# Calculated maximum zone-centre phonon frequency without LO shift and mean nearest-neighbour distance of crystals that contain strontium

SevenNet-0 calculations performed in SevenNet 0.13.0 provide the maximum zone-centre phonon frequency without LO shift and mean nearest-neighbour distance of the 9 crystals that contain strontium collected here. No calculation is needed for the mean atomic mass, which follows from the composition given by the formula.

| crystal | structure | mean atomic mass (u) | max. phonon at Γ, no LO shift (cm⁻¹) | mean nearest-neighbour distance (Å) |
|---|---|---|---|---|
| Sr3Ta2O8 | R-3m | 57.9 | 868.0 | 2.01 |
| SrAlGeH | P3m1 | 47.1 | 1001.3 | 2.11 |
| Sr2TaBiO6 | R-3 | 66.1 | 727.4 | 2.15 |
| SrHfO3 | cubic perovskite | 62.8 | 553.1 | 2.24 |
| BaSrZr2O6 | Pmm2 | 50.3 | 733.8 | 2.24 |
| Ba2SrSn3O9 | P4/mmm | 57.5 | 690.9 | 2.25 |
| Sr2Mn2ZnSn3 | I4mm | 88.3 | 201.9 | 2.89 |
| SrSbBr | Fmmm | 96.4 | 179.9 | 3.00 |
| BaSrZr2Te6 | P-6m2 | 117.3 | 156.9 | 3.10 |

Maximum zone-centre phonon frequency without LO shift and mean nearest-neighbour distance are negatively correlated in this set: crystals whose maximum zone-centre phonon frequency without LO shift is higher mostly have a smaller mean nearest-neighbour distance. SrAlGeH and Sr3Ta2O8 run counter to this tendency. With 1001.3 cm⁻¹, SrAlGeH has a higher maximum zone-centre phonon frequency without LO shift than Sr3Ta2O8 with 868.0 cm⁻¹, but a larger mean nearest-neighbour distance: 2.11 Å compared with 2.01 Å. No crystal in the table exceeds the mean nearest-neighbour distance of BaSrZr2Te6 (3.10 Å), and none falls below that of Sr3Ta2O8 (2.01 Å).